Listed here are 6 crystals of three elements with their Young's modulus, volume per atom and bulk modulus, calculated with rVV10 in VASP.

| crystal | structure | Young's modulus (GPa) | volume per atom (Å³) | bulk modulus (GPa) |
|---|---|---|---|---|
| ZrTeSe | P6_3mc | 36 | 29.2 | 33.2 |
| ZrPdS4 | P2/m | 52 | 20.9 | 40.2 |
| PdSeS | P2_1/c | 53 | 21.3 | 43.8 |
| FeH2O2 | P-3m1 | 78 | 8.3 | 55.6 |
| CdSnS2 | P4/mmm | 75 | 23.3 | 61.3 |
| PbZrO3 | cubic perovskite | 203 | 14.8 | 158.2 |

In general, a higher Young's modulus goes with a smaller volume per atom, with some exceptions. Compare CdSnS2 and ZrPdS4. The Young's modulus is 75 GPa for CdSnS2 and 52 GPa for ZrPdS4. The volume per atom of CdSnS2, 23.3 Å³, is nevertheless larger than that of ZrPdS4, 20.9 Å³. The largest volume per atom in the table is that of ZrTeSe, 29.2 Å³. The smallest is that of FeH2O2, 8.3 Å³.